**Point defects in crystals that contain chromium: distance to the site's neighbours, density of states near the Fermi level, substitution energy and change in volume per atom**

The table below lists the distance to the site's neighbours, density of states near the Fermi level, substitution energy and change in volume per atom of 12 point defects in crystals that contain chromium, calculated with r2SCAN in the unnamed plane-wave code.

| crystal | crystal structure | defect | mean distance to neighbours (Å) | DOS within 0.4 eV of the Fermi level (states/eV per atom) | substitution energy (eV) | change in volume (%) |
|---|---|---|---|---|---|---|
| TiCr2 | cubic Laves | Nb-doped, cell of 24 atoms | 2.874 | 0.576 | 0.0 | 0.504 |
| CrRh3 | Cu3Au type | Mo-doped, cell of 32 atoms | 2.683 | 0.988 | -0.4 | 0.428 |
| Cr3Ga | Pm-3n | V-doped, cell of 32 atoms | 2.659 | 0.616 | -0.7 | 0.492 |
| TaCr2 | cubic Laves | Mo-doped, cell of 24 atoms | 2.505 | 0.959 | 0.2 | 1.551 |
| Cr3Rh | Pm-3n | Ni-doped, cell of 32 atoms | 2.487 | 1.335 | 0.0 | -0.971 |
| NbCr2 | cubic Laves | Fe-doped, cell of 24 atoms | 2.442 | 1.107 | 0.3 | -0.604 |
| TaCr3CN3 | P3m1 | Si-doped, cell of 32 atoms | 2.318 | 0.485 | 2.9 | 3.412 |
| Cr3Ge2 | P-6m2 | Si-doped, cell of 30 atoms | 2.292 | 0.702 | -0.5 | -0.494 |
| CrMoCN | P-6m2 | B-doped, cell of 32 atoms | 2.142 | 0.395 | 0.3 | 0.604 |
| NbCrN | P4/nmm | Mo-doped, cell of 24 atoms | 2.138 | 0.354 | -0.2 | 1.544 |
| TiCrC2 | R-3m | Mo-doped, cell of 28 atoms | 2.115 | 0.480 | -0.5 | 1.956 |
| Cr23C6 | Fm-3m | Mn-doped, cell of 29 atoms | 2.054 | 0.810 | 0.1 | -0.358 |

The density of states near the Fermi level ranges from 0.354 states/eV per atom for Mo-doped NbCrN to 1.335 states/eV per atom for Ni-doped Cr3Rh. On the whole, the change in volume per atom is smaller where the density of states near the Fermi level is higher. Compared with Nb-doped TiCr2, Mo-doped TaCr2 has the higher density of states near the Fermi level (0.959 states/eV per atom against 0.576 states/eV per atom) and nevertheless the larger change in volume per atom (1.551 % against 0.504 %), contrary to the tendency. The 3 crystals that contain nitrogen have a mean density of states near the Fermi level of 0.411 states/eV per atom, against 0.841 states/eV per atom for the remaining crystals.